## Table of minimum direct gaps for crystals of two elements

The workflow computed minimum direct gaps for 10 crystals of two elements. It used revTPSS as the method and VASP as the program. The results are collected in the following table. r2SCAN was used for an earlier relaxation of the crystal structures. The mean atomic mass is fixed by the composition. The calculations play no part in it.

```
crystal    structure  mean atomic mass (u)  minimum direct gap (eV)
WSe3          P4/ncc                   105                    0.574
GaAs     zinc blende                    72                    0.654
InP         P4_2/mnm                    73                    0.859
SnO2              Cc                    50                    2.532
GeC           P6_3mc                    42                    3.228
GeC      zinc blende                    42                    3.325
CdF2        fluorite                    50                    3.675
MgS           P6_3mc                    28                    3.692
InF3            R-3c                    43                    4.545
SiO2              Cc                    20                    6.079
```

For SiO2, the minimum direct gap is 6.079 eV. No other crystal in the table reaches this value. At the other end, WSe3 has the smallest minimum direct gap, 0.574 eV. The minimum direct gap and the mean atomic mass mostly move in opposite directions. Where the minimum direct gap is larger, the mean atomic mass is usually lower. CdF2 and GeC (P6_3mc) are an example of an exception. Although the minimum direct gap of CdF2 is larger, at 3.675 eV against 3.228 eV, its mean atomic mass is higher, at 50 u against 42 u.